Below are the Debye temperature, elastic constant C13 and elastic constant C12 of 10 crystals that contain germanium, all calculated with SevenNet-l3i5 using SevenNet.

```
crystal      structure  elastic Debye temperature (K)  C13 (GPa)  C12 (GPa)
FeGe2           P4/mmm                          240.3        117      116.4
Sr4Al3GaGe4      P-6m2                          259.9         23       40.2
LuNbGe2O8        I-4m2                          510.9        125       79.9
MgGeN2            P3m1                          563.6         71      110.5
Ca6GeSnO2       P4/mmm                          366.9         39       31.7
Sc2GeTe2Se2       R-3m                          131.9          4       18.9
NbGeC2            P3m1                          475.4        122      118.1
YCu2SiGe          I4mm                          353.5         85       61.4
GeSn2N4          I-42d                          437.0         90      130.5
HfGeSe4         I4_1/a                          213.1         52       59.9
```

The elastic constant C12 and the elastic constant C13 tend to move together in this set: crystals with a higher elastic constant C12 usually have a higher elastic constant C13. An exception to this is GeSn2N4. Its elastic constant C12 (130.5 GPa) is higher than that of LuNbGe2O8 (79.9 GPa), yet its elastic constant C13 (90 GPa) is lower than the 125 GPa of LuNbGe2O8. At the top of the elastic constant C13 range is LuNbGe2O8 with 125 GPa, and at the bottom is Sc2GeTe2Se2 with 4 GPa.

Whether each of these crystals can actually be made is not something these calculations show, and some exist only on paper.